The maximum atomic spin moment and gap between filled and empty levels in this table belong to 6 point defects in crystals that contain oxygen and result from calculations with r2SCAN+D4 in the unnamed plane-wave code. You start from structures that were already relaxed with PBEsol.

\begin{tabular}{lrrrr}
\hline
crystal & crystal structure & defect & max. spin moment of an atom (μB) & gap between filled and empty levels (eV) \\
\hline
Gd2O3 & Ia-3 & Cl-doped, cell of 40 atoms & 6.885 & 0.430 \\
AlGa2InO6 & Cm & Ga vacancy (6-fold site), cell of 29 atoms & 0.654 & 0.056 \\
LuGaO3 & Cm & Ga vacancy (4-fold site), cell of 29 atoms & 0.533 & 0.000 \\
Zn3CdSO3 & Pm & Ag-doped, +1.5\% biaxial strain in the (001) plane, cell of 32 atoms & 0.298 & 0.276 \\
MgZnO2 & R-3m & Mg vacancy, −1.5\% biaxial strain in the (0001) plane, cell of 27 atoms & 0.182 & 0.000 \\
GaInO3 & R3 & 25\% Zn & 0.147 & 0.000 \\
\hline
\end{tabular}

You can see a tendency for the maximum atomic spin moment to be larger where the gap between filled and empty levels is larger. Ag-doped Zn3CdSO3 does not fit this tendency: its gap between filled and empty levels is larger than that of the Ga vacancy in AlGa2InO6 (0.276 eV against 0.056 eV), yet its maximum atomic spin moment is smaller, 0.298 μB against 0.654 μB.